Using VASP at the r2SCAN+rVV10 level, the densities of states near the Fermi level were worked out for 12 crystals of space group P-6m2, as the table shows. All crystal structures had been relaxed beforehand using PBEsol. The column of mean atomic masses derived from the formulas, not from the calculations.

| crystal | mean atomic mass (u) | DOS within 0.2 eV of the Fermi level (states/eV per atom) |
|---|---|---|
| Al5CuAg4 | 63 | 0.216 |
| CdGeAs4P2 | 68 | 0.381 |
| NbMoN2 | 54 | 0.436 |
| GaIn2FeTe6 | 112 | 0.441 |
| Co3Si2 | 47 | 0.627 |
| Co3Rh | 70 | 0.776 |
| NbCo6W | 79 | 0.894 |
| ScTi6Ta | 64 | 0.921 |
| ScTi6V | 48 | 0.943 |
| ScTi6Nb | 53 | 0.959 |
| Fe7Ni | 56 | 0.971 |
| Fe2AsI | 78 | 1.020 |

At one end of the range was Fe2AsI, with a density of states near the Fermi level of 1.020 states/eV per atom. At the other was Al5CuAg4, with 0.216 states/eV per atom. Across these crystals, the density of states near the Fermi level and the mean atomic mass appeared to vary independently.